Using VASP with r2SCAN, we computed the degree of spin polarisation near the Fermi level, Fermi velocity and net spin moment per atom of 6 crystals that contain iodine. The results are listed in the table. The atomic positions and cell shapes came from an earlier relaxation with PBEsol. The mean atomic mass in the table was not a result of the calculations but followed directly from the formula of each crystal.

```
crystal,degree of spin polarisation (%),mean atomic mass (u),mean Fermi velocity (×10⁵ m/s),net moment per atom (μB)
Fe2PI (R-3m),27.28,67.4,2.6,0.72
Mn2PI (P3m1),65.88,66.9,1.9,2.20
NaTiIN (R3m),87.89,52.9,2.5,0.25
FeNiSbI (P3m1),49.11,90.8,2.8,0.51
Mn2PI (R-3m),31.95,66.9,3.3,1.56
CaTiAsI (Pmm2),99.83,72.4,2.4,0.50
```

When the crystals were compared, those with a higher degree of spin polarisation near the Fermi level mostly had a lower Fermi velocity. An exception to this was NaTiIN: its degree of spin polarisation near the Fermi level (87.89 %) was higher than that of Mn2PI (P3m1) (65.88 %), but its Fermi velocity (2.5 ×10⁵ m/s) was higher than that of Mn2PI (P3m1) (1.9 ×10⁵ m/s).